This table lists the gap between filled and empty levels and maximum atomic spin moment of 13 point defects in crystals that contain oxygen. All values were calculated with SCAN in VASP. All structures had already been relaxed with PBEsol. The calculations here used those structures.

| crystal | crystal structure | defect | gap between filled and empty levels (eV) | max. spin moment of an atom (μB) |
|---|---|---|---|---|
| Ca3P2O8 | R-3m | 25% Si | 0.000 | 0.24 |
| NaFeO2 | C2/m | Fe vacancy, cell of 31 atoms | 0.000 | 3.97 |
| LiO | P-62m | Li interstitial, cell of 37 atoms | 0.000 | 0.19 |
| YNbO4 | P2/c | Nb vacancy, cell of 23 atoms | 0.000 | 0.80 |
| ZrHfO4 | P-4m2 | 12.5% N, −1% biaxial strain in the (001) plane | 0.000 | 0.49 |
| CdO | wurtzite | Cd vacancy, −1% biaxial strain in the (0001) plane, cell of 35 atoms | 0.000 | 0.28 |
| La2Si3N4O3 | P-42_1m | 16.7% B | 0.000 | 0.17 |
| MgTiO3 | R-3 | Cu-doped, cell of 40 atoms | 0.000 | 0.67 |
| Ba2HfTiO6 | Pmm2 | 16.7% N | 0.000 | 0.59 |
| YScNb2O8 | P2 | Y-on-Nb antisite (6-fold site), cell of 24 atoms | 0.043 | 0.30 |
| HfTi3O8 | P2 | Ti vacancy (site 1 of 3), cell of 23 atoms | 0.061 | 0.68 |
| GeSn3O8 | Pmmm | P-doped, cell of 24 atoms | 0.168 | 0.35 |
| ZrO2 | P4_2/nmc | Cl-doped, cell of 24 atoms | 0.439 | 0.34 |

In this table, knowing the maximum atomic spin moment of a crystal tells you little about its gap between filled and empty levels. The two are not clearly linked. For the Fe vacancy in NaFeO2 the maximum atomic spin moment is 3.97 μB. No crystal in the table goes above that. For La2Si3N4O3 with 16.7% B it is 0.17 μB, and none goes below.